The following table gives the elastic constant C12, minimum optical phonon frequency and elastic constant C13 for 7 crystals that contain antimony. The values are results of PET-OMat-S calculations run in UPET 0.3.1.

```
crystal     structure  C12 (GPa)  min. optical phonon at Γ (cm⁻¹)  C13 (GPa)
Ga5Bi2Sb3         R3m         23                            25.22         18
Ca2SbI           P3m1         15                            44.53         15
BaPd2Sb2       P4/mmm         37                            46.47         38
CuAgSb2         P-3m1         56                            67.57         45
Fe2Cu2SbAs       P4mm         93                            85.80         51
Co2Sb          P4/nmm         73                            92.08         77
NbMnSb2         P-3m1         57                           137.85         74
```

As a rule, though not without exceptions, a higher minimum optical phonon frequency is accompanied by a higher elastic constant C13. A counterexample is provided by Ca2SbI and Ga5Bi2Sb3. The former has the higher minimum optical phonon frequency, 44.53 cm⁻¹ as opposed to 25.22 cm⁻¹, but the lower elastic constant C13, 15 GPa as opposed to 18 GPa. The minimum optical phonon frequency ranges from 25.22 cm⁻¹ for Ga5Bi2Sb3 to 137.85 cm⁻¹ for NbMnSb2.